**Calculated formation energy, volume per atom and Fermi velocity of crystals that contain iron**

I used VASP with PBEsol to calculate the formation energy, volume per atom and Fermi velocity of 9 crystals that contain iron. The table collects the results.

```
crystal               formation energy (eV/atom)  volume per atom (Å³)  mean Fermi velocity (×10⁵ m/s)
FeCoN2 (P-4m2)                             −0.20                  9.20                           3.373
FeNi2Cu (R3m)                               0.04                 10.76                           2.851
FeCoPt (I4mm)                              −0.05                 12.42                           2.939
FeRu (Cmmm)                                 0.31                 12.59                           3.660
AlGaFePd (P4mm)                            −0.54                 12.72                           5.270
VFeSi (half-Heusler)                       −0.37                 13.05                           2.270
FePd2Ir (Heusler)                           0.31                 14.08                           2.399
FeGe (zinc blende)                          0.83                 18.72                           1.920
MgFeTe2 (P-4m2)                            −0.15                 30.12                           0.665
```

No crystal here has a Fermi velocity above that of AlGaFePd (5.270 ×10⁵ m/s) or below that of MgFeTe2 (0.665 ×10⁵ m/s). As a rule, the Fermi velocity falls as the volume per atom rises in this table, though not in every case. I note AlGaFePd and FeNi2Cu as one departure from the rule. The volume per atom of AlGaFePd (12.72 Å³) is larger than that of FeNi2Cu (10.76 Å³), and still its Fermi velocity, 5.270 ×10⁵ m/s, is higher than 2.851 ×10⁵ m/s.